Calculations with PBEsol in VASP yielded the effective hole mass, density and formation energy of 12 crystals that contain sulfur, which are listed below.

```
crystal       structure  hole mass (mₑ)  density (g/cm³)  formation energy (eV/atom)
Zn2HgSe2S         I-4m2            0.12            6.197                     -0.5258
Cd5Hg2S7            R3m            0.16            5.632                     -0.4909
Zn2Cd2Te2SeS       P3m1            0.20            5.509                     -0.5004
PtSn3Se2S6         R-3m            0.66            5.322                     -0.4182
SrHfS3             P3m1            0.63            5.307                     -1.6418
Cd5SeS4             R3m            0.30            5.016                     -0.6033
Sr2HfSnS6         P-3m1            0.59            4.658                     -1.3430
Mg3Te2S            C2/m            0.31            4.352                     -0.9778
MgZnCd2S4            Cm            0.46            4.034                     -0.8490
MgBe3HgS5           R3m            0.75            3.864                     -0.8504
YAlS3              Imma            0.59            3.628                     -1.5002
K7LiS4            P-43m            3.08            1.825                     -1.0391
```

Of all entries, K7LiS4 shows the largest effective hole mass, 3.08 mₑ, and Zn2HgSe2S the smallest, 0.12 mₑ. As a rule, though not without exceptions, crystals whose density is higher have a smaller effective hole mass. One departure from the trend involves PtSn3Se2S6 and Mg3Te2S: PtSn3Se2S6 has the higher density of the two (5.322 g/cm³ versus 4.352 g/cm³) but the larger effective hole mass (0.66 mₑ versus 0.31 mₑ).